Minimum direct gaps for a set of crystals of two elements

Below are calculated values of minimum direct gaps for 16 crystals of two elements. The calculations used MS2 in GPAW. PBE was used for the preceding structure relaxation. Unlike the other columns, the mean atomic mass follows directly from the formula.

\begin{tabular}{lrr}
\hline
crystal & mean atomic mass (u) & minimum direct gap (eV) \\
\hline
AlN (wurtzite) & 20.49 & 4.41 \\
TiO2 (P4\_2/nmc) & 26.62 & 2.99 \\
TiO2 (I4\_1/amd) & 26.62 & 2.83 \\
GeO2 (Pa-3) & 34.88 & 0.92 \\
KCl (CsCl type) & 37.27 & 5.74 \\
ZrO2 (P4\_2/nmc) & 41.07 & 4.52 \\
ZnS (zinc blende) & 48.72 & 2.37 \\
SnO2 (I4\_1/amd) & 50.24 & 2.00 \\
GaP (zinc blende) & 50.35 & 2.21 \\
SiGe (R-3m) & 50.36 & 0.85 \\
AlAs (wurtzite) & 50.95 & 2.23 \\
HfO2 (P2\_1/c) & 70.16 & 4.31 \\
HfO2 (I4\_1/amd) & 70.16 & 4.90 \\
HfO2 (Pa-3) & 70.16 & 4.54 \\
HfO2 (P4\_2/nmc) & 70.16 & 4.94 \\
ZrSe2 (P4\_2/nmc) & 83.06 & 0.78 \\
\hline
\end{tabular}

Knowing the minimum direct gap of a crystal in this table says little about its mean atomic mass. The 4 crystals that contain hafnium have a mean minimum direct gap of 4.67 eV. The others have a mean of 2.65 eV. Along TiO2 (P4_2/nmc) 2.99 eV, ZrO2 4.52 eV, HfO2 (P4_2/nmc) 4.94 eV, only one element changes, each time to the next one down its group. The minimum direct gap grows with each step.